The table below holds the energy above the bulk, layer spacing and band gap of 14 sheets that contain bromine. All values were calculated with PBE+D3(BJ) in GPAW 26.7.0.

| crystal | form | energy above the bulk (J/m²) | layer spacing (Å) | band gap (eV) |
|---|---|---|---|---|
| MoPBr | 2 layers | 1.10 | 6.2353 | 0.00 |
| NaBiAsBr | 3 layers | 1.44 | 7.5981 | 0.00 |
| CuBrCl | 3 layers | 0.28 | 5.7622 | 0.00 |
| Cd2AsBr | 4 layers | 0.30 | 7.1313 | 0.00 |
| TiBr3 | 2 layers | 0.26 | 6.2528 | 0.00 |
| MoAsBr | 2 layers | 0.91 | 6.5755 | 0.00 |
| PtPBr | 3 layers | 0.41 | 6.0162 | 0.55 |
| ScNbP2Br2 | 3 layers | 0.44 | 5.7983 | 0.79 |
| ZnGeBr6 | 3 layers | 0.21 | 6.1717 | 1.36 |
| GaSBr | 2 layers | 0.25 | 7.7586 | 1.41 |
| SnPbBr6 | 2 layers | 0.19 | 6.0486 | 1.66 |
| SbBr3 | 2 layers | 0.18 | 6.4524 | 2.36 |
| CdBr2 | 3 layers | 0.21 | 6.3385 | 2.97 |
| YBr3 | 2 layers | 0.18 | 6.4182 | 3.85 |

Among the crystals, 3 contain arsenic. Their mean energy above the bulk is 0.88 J/m², that of the others 0.34 J/m². The energy above the bulk and the band gap tend to move in opposite directions across the table. An exception is ScNbP2Br2: its energy above the bulk is higher than that of TiBr3 (0.44 J/m² against 0.26 J/m²), yet its band gap is larger (0.79 eV against 0.00 eV).